Calculations with r2SCAN in VASP give the minimum direct gap, effective electron mass and density of 12 crystals of space group R-3, collected in the table below.

| crystal | minimum direct gap (eV) | electron mass (mₑ) | density (g/cm³) |
|---|---|---|---|
| LiAsF6 | 6.688 | 1.00 | 3.617 |
| NaSbF6 | 6.162 | 0.89 | 3.688 |
| RbAsF6 | 6.465 | 0.90 | 3.849 |
| ScAlO3 | 5.089 | 2.62 | 3.956 |
| LaScB2Se6 | 2.105 | 1.04 | 4.419 |
| KSbO3 | 3.741 | 0.45 | 4.506 |
| InTlB2O6 | 2.762 | 0.46 | 6.573 |
| AlIn3O6 | 2.371 | 0.23 | 6.627 |
| In2O3 | 1.798 | 0.21 | 6.814 |
| LiBiO3 | 1.886 | 0.39 | 7.092 |
| La2ZnNiO6 | 1.435 | 1.29 | 7.171 |
| In6WO12 | 2.725 | 0.27 | 7.506 |

Looking at density alone, In6WO12 leads with 7.506 g/cm³, and LiAsF6 trails with 3.617 g/cm³. As a rule, the minimum direct gap falls as the density rises in this table. In6WO12 and In2O3 go against this tendency. In6WO12 has the higher density (7.506 g/cm³ against 6.814 g/cm³), yet its minimum direct gap is larger than that of In2O3: 2.725 eV compared with 1.798 eV. Split the table in two. The 8 crystals that contain oxygen average 6.281 g/cm³ in density, the remainder 3.893 g/cm³.

Not every crystal listed here is guaranteed to be makeable. Calculations of this kind cannot settle that, and some exist only on paper.